# Single layers: minimum direct gap, effective hole mass, ionisation energy and effective electron mass

Each row gives minimum direct gap, effective hole mass, ionisation energy and effective electron mass for one of 13 single layers. The values come from r2SCAN+rVV10 calculations in VASP.

<table>
<tr><th>crystal</th><th>minimum direct gap (eV)</th><th>hole mass (mₑ)</th><th>ionisation energy (eV)</th><th>electron mass (mₑ)</th></tr>
<tr><td>GeH</td><td>1.57</td><td>0.11</td><td>5.0</td><td>0.066</td></tr>
<tr><td>GeSnSb4Te8</td><td>0.79</td><td>0.38</td><td>4.8</td><td>0.096</td></tr>
<tr><td>PbBi2Te4</td><td>1.52</td><td>0.27</td><td>5.6</td><td>0.111</td></tr>
<tr><td>InSe</td><td>2.12</td><td>4.10</td><td>6.3</td><td>0.195</td></tr>
<tr><td>ScInTe3</td><td>1.00</td><td>0.24</td><td>5.4</td><td>0.318</td></tr>
<tr><td>SnS2</td><td>2.21</td><td>0.46</td><td>7.1</td><td>0.372</td></tr>
<tr><td>GeO</td><td>2.76</td><td>7.99</td><td>6.0</td><td>0.396</td></tr>
<tr><td>MoTe4Br</td><td>1.33</td><td>0.65</td><td>5.3</td><td>0.464</td></tr>
<tr><td>MoSe2</td><td>1.57</td><td>0.60</td><td>5.6</td><td>0.500</td></tr>
<tr><td>ZrNCl</td><td>2.45</td><td>2.29</td><td>6.9</td><td>0.542</td></tr>
<tr><td>B2O3</td><td>6.89</td><td>1.22</td><td>7.5</td><td>0.655</td></tr>
<tr><td>BN</td><td>5.42</td><td>0.65</td><td>6.0</td><td>0.943</td></tr>
<tr><td>Ag2WSe4</td><td>1.50</td><td>0.47</td><td>5.3</td><td>2.072</td></tr>
</table>

A larger minimum direct gap tends to go with a higher ionisation energy. This is a tendency, not a strict rule. Compare GeH with ScInTe3. The minimum direct gap is 1.57 eV for GeH and 1.00 eV for ScInTe3. The ionisation energy is 5.0 eV for GeH and 5.4 eV for ScInTe3, so GeH has the lower ionisation energy despite its larger minimum direct gap. The mean minimum direct gap is 1.16 eV for crystals that contain tellurium, of which there are 4. For the rest it is 2.94 eV. The minimum direct gap ranges from 0.79 eV for GeSnSb4Te8 to 6.89 eV for B2O3.